Here we have 14 crystals of four elements. Their density of states near the Fermi level and maximum atomic spin moment were computed with LDA, using VASP 6.6.1. The crystal structures had been relaxed beforehand, using PBE.

\begin{tabular}{lrr}
\hline
crystal & DOS within 0.2 eV of the Fermi level (states/eV per atom) & max. spin moment of an atom (μB) \\
\hline
RbLaRu2O6 (P4/mmm) & 0.7 & 0.0 \\
Ba2VBiO6 (P4/mmm) & 0.2 & 0.0 \\
KLaRu2O6 (P4/mmm) & 0.7 & 0.0 \\
SrRu2PbO6 (P4mm) & 0.7 & 0.9 \\
NbCrMo2N4 (P2/m) & 0.6 & 0.0 \\
Fe2RuSbO6 (R3) & 0.6 & 3.5 \\
FeCoNiPd (P4mm) & 1.1 & 2.7 \\
Mn3Al3IrSn (P-6m2) & 0.7 & 1.8 \\
HfVCr4C4 (C2/m) & 1.0 & 0.0 \\
VMnB2S6 (R-3) & 0.5 & 3.8 \\
Co2NiCu4Pt (P4mm) & 0.8 & 1.6 \\
SrHfTi2O6 (R32) & 0.5 & 0.4 \\
NaLaVO4 (I4mm) & 0.5 & 0.7 \\
Ba2InReO6 (Fm-3m) & 0.4 & 1.4 \\
\hline
\end{tabular}

The 3 crystals that contain lanthanum have a mean maximum atomic spin moment of 0.2 μB, and the others one of 1.5 μB. Sorting the table by density of states near the Fermi level does not bring the maximum atomic spin moment into any clear order.